This page collects the calculated minimum direct gaps of 8 crystals with the rock-salt structure, obtained with WC in PySCF. Relaxation of the structures was done earlier with PBEsol, not with the method used here. Unlike the other columns, the mean atomic mass is taken from the formula.

| crystal | minimum direct gap (eV) | mean atomic mass (u) |
|---|---|---|
| PbTe | 0.48 | 167.4 |
| BaSe | 2.12 | 108.2 |
| KBr | 4.33 | 59.5 |
| RbF | 5.81 | 52.2 |
| ZnO | 2.18 | 40.7 |
| MgS | 3.62 | 28.2 |
| AlN | 5.50 | 20.5 |
| LiF | 9.08 | 13.0 |

At 9.08 eV, the minimum direct gap of LiF is the largest in the table. At 0.48 eV, that of PbTe is the smallest. Where the minimum direct gap is larger, the mean atomic mass is usually lower. One exception is KBr compared with ZnO: a larger minimum direct gap (4.33 eV against 2.18 eV), but a higher mean atomic mass (59.5 u against 40.7 u).